Computed values: longitudinal speed of sound and formation energy of crystals that contain calcium

UPET was used with PET-OMat-S to calculate the longitudinal speed of sound and formation energy of 8 crystals that contain calcium. The table gives the results.

\begin{tabular}{lrr}
\hline
crystal & longitudinal speed of sound (km/s) & formation energy (eV/atom) \\
\hline
Ca4Si5Ge3 (R3m) & 5.968 & -0.4058 \\
CaFe2AsP (I4mm) & 5.454 & -0.6879 \\
SrCaMg4Sb4 (P2/m) & 4.236 & -0.7227 \\
Ca4Te3Se (Pm-3m) & 4.110 & -1.7168 \\
CaMgGaAgSe4 (I-4) & 3.722 & -0.9664 \\
CaAgPt4 (Cmmm) & 3.356 & -0.4501 \\
CaSn3 (Cu3Au type) & 3.158 & -0.3821 \\
CaGa2Te4 (Cccm) & 2.826 & -0.6870 \\
\hline
\end{tabular}

For CaSn3, the formation energy is -0.3821 eV/atom. No other crystal here reaches that. At the other end stands Ca4Te3Se, with -1.7168 eV/atom. Here the longitudinal speed of sound does not follow the formation energy in any clear pattern. With -0.6879 eV/atom and -0.6870 eV/atom, the formation energy of CaFe2AsP and CaGa2Te4 is nearly the same. The longitudinal speed of sound of CaFe2AsP is 5.454 km/s, that of CaGa2Te4 is 2.826 km/s.